# Crystals of space group P2/c: band gap and mean nearest-neighbour distance

For 6 crystals of space group P2/c, band gap and mean nearest-neighbour distance were calculated with PBE, using VASP. The table gives the results.

```
crystal   band gap (eV)  mean nearest-neighbour distance (Å)
YSbO4              2.40                                 2.03
Hf4CN              0.00                                 2.24
Ti4CN              0.00                                 2.08
MgZnPbN2           0.00                                 2.24
TiVSi4             0.00                                 2.49
Zr4CN              0.00                                 2.27
```

2.49 Å for TiVSi4 is the largest mean nearest-neighbour distance listed. The smallest is 2.03 Å, for YSbO4. As a rule, where the mean nearest-neighbour distance is larger, the band gap is smaller. No steady trend in mean nearest-neighbour distance appears down the group: Ti4CN 2.08 Å, Zr4CN 2.27 Å, Hf4CN 2.24 Å.